## Computed band gaps across crystals of space group P-4m2

For 9 crystals of space group P-4m2, we calculated the band gaps with AM05 as implemented in Elk 10.4.9. All structures were first relaxed with PBEsol, a method other than the one used here. The column for mean atomic mass is derived from the formula, not from the calculations.

| crystal | band gap (eV) | mean atomic mass (u) |
|---|---|---|
| Ga3InSb4 | 0.00 | 101.4 |
| In2AsP | 0.16 | 83.9 |
| ZnPbTe2 | 0.23 | 131.9 |
| CuAgBr2 | 0.46 | 82.8 |
| GaInP2 | 0.99 | 61.6 |
| Ga2AsP | 1.11 | 61.3 |
| CuAgI2 | 1.12 | 106.3 |
| Al2AsP | 1.18 | 40.0 |
| ZrHfO4 | 4.25 | 55.6 |

Across the table, the band gap spans from 0.00 eV for Ga3InSb4 up to 4.25 eV for ZrHfO4. There is a tendency for the band gap to be smaller where the mean atomic mass is higher. CuAgI2 and CuAgBr2 run against this tendency. CuAgI2 has the higher mean atomic mass of the two (106.3 u against 82.8 u), yet its band gap is larger (1.12 eV against 0.46 eV). In the series Al2AsP 1.18 eV, Ga2AsP 1.11 eV, In2AsP 0.16 eV, one element moves down a group of the periodic table, and the band gap falls at each step.